Calculations with PET-OMat-S in UPET gave the lattice parameter a, elastic constant C33 and elastic constant C44 of 15 crystals of space group I-42d, which are listed in the table.

| crystal | a (Å) | C33 (GPa) | C44 (GPa) |
|---|---|---|---|
| CuPbP2 | 5.62 | 79.1 | 27.77 |
| LiAlTe2 | 6.40 | 38.8 | 19.94 |
| In2AsP | 6.07 | 78.0 | 38.39 |
| CuSiP2 | 5.32 | 110.5 | 23.04 |
| BeGeAs2 | 5.44 | 116.9 | 58.68 |
| CdSnAs2 | 6.24 | 58.4 | 26.71 |
| NaGaS2 | 6.32 | 31.0 | 23.33 |
| MgZnO2 | 4.61 | 155.7 | 69.43 |
| SnSe2 | 6.27 | 21.1 | 10.54 |
| MgSiP2 | 5.76 | 75.0 | 51.09 |
| GaCuS2 | 5.37 | 103.3 | 48.81 |
| AlCuTe2 | 6.09 | 67.3 | 29.41 |
| MgHgTe2 | 6.56 | 45.9 | 17.69 |
| ZnSiAs2 | 5.67 | 104.8 | 58.06 |
| GaAgSe2 | 6.06 | 61.0 | 22.70 |

A higher elastic constant C44 tended to go with a higher elastic constant C33. MgSiP2 (elastic constant C44 51.09 GPa, elastic constant C33 75.0 GPa) and CuSiP2 (elastic constant C44 23.04 GPa, elastic constant C33 110.5 GPa) did not fit: the crystal with the higher elastic constant C44 had the lower elastic constant C33. The elastic constant C44 hardly differed between CuSiP2 (23.04 GPa) and NaGaS2 (23.33 GPa), while the elastic constant C33 did: 110.5 GPa against 31.0 GPa.